Here 12 crystals of space group P2 are listed with lattice parameter c and density of states near the Fermi level. These values were calculated in VASP 6.6.1 with r2SCAN.

```
crystal    c (Å)  DOS within 0.2 eV of the Fermi level (states/eV per atom)
TiVMoSi6   4.641                                                       0.36
TiTaMoSi6  4.716                                                       0.30
TiNbMoSi6  4.718                                                       0.31
TiNbWSi6   4.718                                                       0.32
HfTiWSi6   4.759                                                       0.23
ZrTiWSi6   4.779                                                       0.24
ZrTaWSi6   4.807                                                       0.29
ZrTaMoSi6  4.813                                                       0.29
Ti2Al5Ni   4.814                                                       0.58
Ti2Al5Pt   4.874                                                       0.52
Ti2Al5Ag   4.954                                                       0.59
NbSiGeO6   5.494                                                       0.25
```

At 0.59 states/eV per atom, Ti2Al5Ag has the highest density of states near the Fermi level in the table. At the other end stands HfTiWSi6, with 0.23 states/eV per atom. Sorting the table by the lattice parameter c does not bring the densities of states near the Fermi level into any clear order. For ZrTaWSi6 the lattice parameter c is 4.807 Å, close to the 4.814 Å of Ti2Al5Ni. The density of states near the Fermi level of ZrTaWSi6, 0.29 states/eV per atom, differs clearly from the 0.58 states/eV per atom of Ti2Al5Ni. Averaged over the 9 crystals that contain silicon, the density of states near the Fermi level is 0.29 states/eV per atom. Averaged over the others, it is 0.56 states/eV per atom. One element moves down its group in TiVMoSi6 0.36 states/eV per atom, TiNbMoSi6 0.31 states/eV per atom, TiTaMoSi6 0.30 states/eV per atom. The density of states near the Fermi level declines at every step.